Crystals of space group P4/mmm and their degree of spin polarisation near the Fermi level, maximum atomic spin moment, mean nearest-neighbour distance and Fermi velocity

The table below lists the degree of spin polarisation near the Fermi level, maximum atomic spin moment, mean nearest-neighbour distance and Fermi velocity of 7 crystals of space group P4/mmm, calculated with vdW-DF-cx in SIESTA 5.4.2.

| crystal | degree of spin polarisation (%) | max. spin moment of an atom (μB) | mean nearest-neighbour distance (Å) | mean Fermi velocity (×10⁵ m/s) |
|---|---|---|---|---|
| CaCoO2 | 74 | 1.60 | 2.03 | 2.73 |
| NiPt | 49 | 0.71 | 2.61 | 3.18 |
| V2MnFe | 42 | 0.58 | 2.46 | 2.48 |
| Co2AgIr | 59 | 1.76 | 2.61 | 2.88 |
| FeNi | 31 | 2.55 | 2.48 | 4.59 |
| Co3Ni | 71 | 1.60 | 2.45 | 3.04 |
| CoNi | 73 | 1.61 | 2.43 | 3.35 |

As a rule, the higher the degree of spin polarisation near the Fermi level, the smaller the mean nearest-neighbour distance, though not without exceptions. V2MnFe and Co2AgIr break the rule: Co2AgIr has a higher degree of spin polarisation near the Fermi level (59 % against 42 %) and still a larger mean nearest-neighbour distance (2.61 Å against 2.46 Å).